**Calculated ionisation energy, electron affinity and minimum direct gap for films that contain phosphorus**

Using VASP 6.6.1 and the HSE06 method, we computed the ionisation energy, electron affinity and minimum direct gap for 17 films that contain phosphorus, and the table gathers them in one place. The atomic positions and cell shapes come from an earlier relaxation with LDA, a different method from the one used for the values themselves.

```json
[
  {"crystal": "Ga4BiSbP2(11-20)", "crystal structure": "–", "film": "8 Å, Bi at the surface", "ionisation energy (eV)": 4.912, "electron affinity (eV)": 3.506, "minimum direct gap (eV)": 1.82},
  {"crystal": "In3SbAsP(100)", "crystal structure": "Imm2", "film": "8.6 Å", "ionisation energy (eV)": 5.046, "electron affinity (eV)": 3.643, "minimum direct gap (eV)": 1.40},
  {"crystal": "AlGaPN(11-20)", "crystal structure": "P3m1", "film": "8.6 Å", "ionisation energy (eV)": 5.303, "electron affinity (eV)": 3.227, "minimum direct gap (eV)": 2.08},
  {"crystal": "In3As2P(010)", "crystal structure": "Imm2", "film": "12.7 Å", "ionisation energy (eV)": 5.316, "electron affinity (eV)": 3.725, "minimum direct gap (eV)": 1.59},
  {"crystal": "Ga4SbAsP2(11-20)", "crystal structure": "–", "film": "8 Å, As at the surface", "ionisation energy (eV)": 5.401, "electron affinity (eV)": 3.811, "minimum direct gap (eV)": 1.86},
  {"crystal": "Os2P2NCl(010)", "crystal structure": "Pc", "film": "5.6 Å", "ionisation energy (eV)": 5.431, "electron affinity (eV)": 4.674, "minimum direct gap (eV)": 1.25},
  {"crystal": "Zn2Ge2As3P(110)", "crystal structure": "–", "film": "8 Å, P at the surface", "ionisation energy (eV)": 5.433, "electron affinity (eV)": 4.402, "minimum direct gap (eV)": 1.53},
  {"crystal": "GaInAsP(11-20)", "crystal structure": "R3m", "film": "8.1 Å", "ionisation energy (eV)": 5.475, "electron affinity (eV)": 3.643, "minimum direct gap (eV)": 2.12},
  {"crystal": "In3AsP2(11-20)", "crystal structure": "P3m1", "film": "6.3 Å", "ionisation energy (eV)": 5.481, "electron affinity (eV)": 4.425, "minimum direct gap (eV)": 1.42},
  {"crystal": "AlB3As2P2(11-20)", "crystal structure": "R3m", "film": "8.5 Å", "ionisation energy (eV)": 5.550, "electron affinity (eV)": 4.435, "minimum direct gap (eV)": 1.63},
  {"crystal": "AlInAsP(11-20)", "crystal structure": "R3m", "film": "10.1 Å", "ionisation energy (eV)": 5.571, "electron affinity (eV)": 4.123, "minimum direct gap (eV)": 1.99},
  {"crystal": "AlGa4As3P2(11-20)", "crystal structure": "R3m", "film": "7.8 Å", "ionisation energy (eV)": 5.572, "electron affinity (eV)": 3.870, "minimum direct gap (eV)": 2.24},
  {"crystal": "AlIn2As2P(010)", "crystal structure": "Cm", "film": "8.3 Å", "ionisation energy (eV)": 5.616, "electron affinity (eV)": 3.676, "minimum direct gap (eV)": 2.11},
  {"crystal": "Ga3SbP2(11-20)", "crystal structure": "P3m1", "film": "4.0 Å", "ionisation energy (eV)": 5.710, "electron affinity (eV)": 3.389, "minimum direct gap (eV)": 2.48},
  {"crystal": "Al3GaAsP3(11-20)", "crystal structure": "R3m", "film": "3.9 Å", "ionisation energy (eV)": 6.306, "electron affinity (eV)": 3.507, "minimum direct gap (eV)": 2.99},
  {"crystal": "Al2PN(11-20)", "crystal structure": "P3m1", "film": "3.4 Å", "ionisation energy (eV)": 6.397, "electron affinity (eV)": 2.784, "minimum direct gap (eV)": 3.74},
  {"crystal": "AlP(110)", "crystal structure": "zinc blende", "film": "3.8 Å", "ionisation energy (eV)": 6.558, "electron affinity (eV)": 3.508, "minimum direct gap (eV)": 3.25}
]
```

The electron affinity ranges from 2.784 eV for Al2PN(11-20) up to 4.674 eV for Os2P2NCl(010). Crystals with a larger electron affinity tend to have a smaller minimum direct gap. Compare AlGa4As3P2(11-20) and Ga4BiSbP2(11-20): the electron affinity is larger for AlGa4As3P2(11-20) (3.870 eV, against 3.506 eV), while the minimum direct gap is larger (2.24 eV, against 1.82 eV).